### Mean nearest-neighbour distance and density of states near the Fermi level, computed for crystals that contain germanium

Listed are 8 crystals that contain germanium. For each, mean nearest-neighbour distance and density of states near the Fermi level were calculated with r2SCAN, using the unnamed code.

```
crystal	structure	mean nearest-neighbour distance (Å)	DOS within 0.2 eV of the Fermi level (states/eV per atom)
SrIrGe3	I4mm	2.6081	0.332
Hf2GeSn	R3m	2.7613	0.412
HfTiSiGe	Cmm2	2.6142	0.469
TiNiGe	P-62m	2.4593	0.590
V2Ge2SnC	I-4m2	2.2533	0.603
Mo2SiGe	P2_1	2.4579	0.636
TaGe3	I4/mmm	2.7217	0.644
LaScGe	I4/mmm	3.0208	1.185
```

There is no evident relation between mean nearest-neighbour distance and density of states near the Fermi level among these crystals. Of all entries, LaScGe has the highest density of states near the Fermi level, at 1.185 states/eV per atom, and SrIrGe3 the lowest, at 0.332 states/eV per atom.